## Computed maximum gap near the Fermi level and distance to the site's neighbours for a set of point defects in crystals that contain indium

Calculations with PBEsol in Quantum ESPRESSO gave the maximum gap near the Fermi level and distance to the site's neighbours of the 19 point defects in crystals that contain indium shown below.

| crystal | crystal structure | defect | max. gap near the Fermi level (eV) | mean distance to neighbours (Å) |
|---|---|---|---|---|
| AlGaInN3 | P3m1 | Cd-doped, cell of 36 atoms | 0.672 | 2.177 |
| InAlN2 | R3m | 12.5% C | 0.743 | 2.057 |
| InN | wurtzite | Bi-doped, cell of 36 atoms | 0.243 | 2.307 |
| AlIn2N3 | P-3m1 | 6.25% Sn | 0.489 | 2.256 |
| Sc3AlIn2N6 | Cm | 16.7% O | 1.249 | 2.307 |
| Sc3In2N5 | C2/m | Pb-doped, cell of 30 atoms | 0.923 | 2.386 |
| YSc3In3N7 | R3m | 14.3% O | 0.263 | 2.528 |
| AlInS3 | R32 | Ge-doped, cell of 30 atoms | 0.580 | 2.537 |
| ScInN2 | R-3m | 25% Zr, +1.2% biaxial strain in the (0001) plane | 1.749 | 2.263 |
| Sc3InN4 | P2/c | Hg-doped, cell of 32 atoms | 0.863 | 2.387 |
| Sc4InN5 | R-3m | 20% O | 0.708 | 2.267 |
| Y2Sc5InN8 | C222 | 20% Ti | 0.268 | 2.189 |
| Al3GaIn2N6 | Cm | 16.7% Hg | 0.893 | 2.239 |
| AlGaIn3P5 | Imm2 | 20% Se | 0.412 | 2.652 |
| Ga2InN3 | Cmc2_1 | Al-doped, cell of 24 atoms | 1.165 | 1.932 |
| YAlIn2N4 | Pm | Pb-doped, cell of 32 atoms | 0.659 | 2.310 |
| InGaZnO4 | R3m | Sr-doped, cell of 28 atoms | 1.433 | 2.415 |
| Sc4AlInN6 | Cm | 25% Cd | 1.785 | 2.346 |
| InFe3O6 | R3 | Hg-doped, cell of 40 atoms | 0.217 | 2.403 |

No crystal in the table exceeds the distance to the site's neighbours of AlGaIn3P5 with 20% Se, which is 2.652 Å. None falls below that of Al-doped Ga2InN3, which is 1.932 Å. No clear relation between distance to the site's neighbours and maximum gap near the Fermi level is apparent in this table.